Given below: maximum zone-centre phonon frequency without LO shift, mean nearest-neighbour distance and minimum optical phonon frequency of 10 crystals of space group P3m1. All values were calculated with PET-OMat-S, using UPET.

\begin{tabular}{lrrr}
\hline
crystal & max. phonon at Γ, no LO shift (cm⁻¹) & mean nearest-neighbour distance (Å) & min. optical phonon at Γ (cm⁻¹) \\
\hline
CoAgAu4Sn6 & 219 & 2.764 & 28.2 \\
Ni2AgIr3 & 265 & 2.589 & 39.1 \\
Mn2Co5Pt3 & 276 & 2.497 & 16.2 \\
SiSn3 & 310 & 2.701 & 36.6 \\
Ga2InAs2P & 313 & 2.491 & 44.9 \\
Zr4Ta2CN5 & 561 & 2.282 & 51.4 \\
HfPbSbN & 602 & 2.487 & 17.7 \\
AlGa2P2N & 662 & 2.154 & 73.3 \\
ZrHfSi4N6 & 857 & 1.981 & -157.1 \\
HfSi5SnC5 & 957 & 1.972 & 63.0 \\
\hline
\end{tabular}

The mean nearest-neighbour distance is largest for CoAgAu4Sn6 (2.764 Å) and smallest for HfSi5SnC5 (1.972 Å). Crystals with a larger mean nearest-neighbour distance mostly have a lower maximum zone-centre phonon frequency without LO shift. This does not hold for SiSn3 and Ni2AgIr3. The mean nearest-neighbour distance of SiSn3, 2.701 Å, exceeds the 2.589 Å of Ni2AgIr3, but the maximum zone-centre phonon frequency without LO shift of SiSn3 is higher: 310 cm⁻¹ against 265 cm⁻¹. Though Mn2Co5Pt3 and HfPbSbN differ little in mean nearest-neighbour distance (2.497 Å against 2.487 Å), their maximum zone-centre phonon frequencies without LO shift differ clearly (276 cm⁻¹ against 602 cm⁻¹). Negative entries in the phonon table denote imaginary frequencies. Their presence shows that the structure is not stable in this form. Some of these crystals exist only on paper, and calculations of this kind do not show which of them can be made.